# Fermi velocity and density of states near the Fermi level across crystals that contain tantalum

Ran 12 crystals that contain tantalum in CP2K 2026.2 with PBE. The table lists the resulting Fermi velocity and density of states near the Fermi level. Geometry came from an earlier relaxation with LDA, not with the method used here. Mean atomic mass is not a calculated result. It follows from the formula.

| crystal | structure | mean atomic mass (u) | mean Fermi velocity (×10⁵ m/s) | DOS within 0.2 eV of the Fermi level (states/eV per atom) |
|---|---|---|---|---|
| TaW | Cmmm | 182 | 6.87 | 0.690 |
| TiTaW2 | Cmm2 | 149 | 3.76 | 1.091 |
| HfTa2Fe | P4/mmm | 149 | 4.06 | 0.805 |
| ScTa2Fe | P4/mmm | 116 | 3.51 | 0.856 |
| HfTaN2 | P-6m2 | 97 | 5.04 | 0.316 |
| HfTaC2 | R-3m | 96 | 7.78 | 0.265 |
| TiTaGe2 | Amm2 | 94 | 5.90 | 0.461 |
| TaMoN2 | P-3m1 | 76 | 6.20 | 0.389 |
| TaNbC2 | R-3m | 74 | 7.66 | 0.327 |
| YTaC2 | R-3m | 73 | 5.03 | 0.164 |
| TaAl2Ni | I-4m2 | 73 | 3.22 | 0.749 |
| TiTaSi2 | Cmmm | 71 | 4.61 | 0.508 |

- The Fermi velocity of HfTaC2 is the highest here, 7.78 ×10⁵ m/s. That of TaAl2Ni is the lowest, 3.22 ×10⁵ m/s.
- Trend: higher density of states near the Fermi level, lower Fermi velocity. It holds for most rows, not all.
- TaW and YTaC2 go against this. Density of states near the Fermi level: 0.690 states/eV per atom for TaW, 0.164 states/eV per atom for YTaC2. Fermi velocity: 6.87 ×10⁵ m/s for TaW, 5.03 ×10⁵ m/s for YTaC2. So TaW has the higher density of states near the Fermi level but the higher Fermi velocity.
- TiTaW2 also goes against the trend when compared with TaAl2Ni. Its density of states near the Fermi level is higher (1.091 states/eV per atom vs. 0.749 states/eV per atom). Yet its Fermi velocity is higher (3.76 ×10⁵ m/s vs. 3.22 ×10⁵ m/s).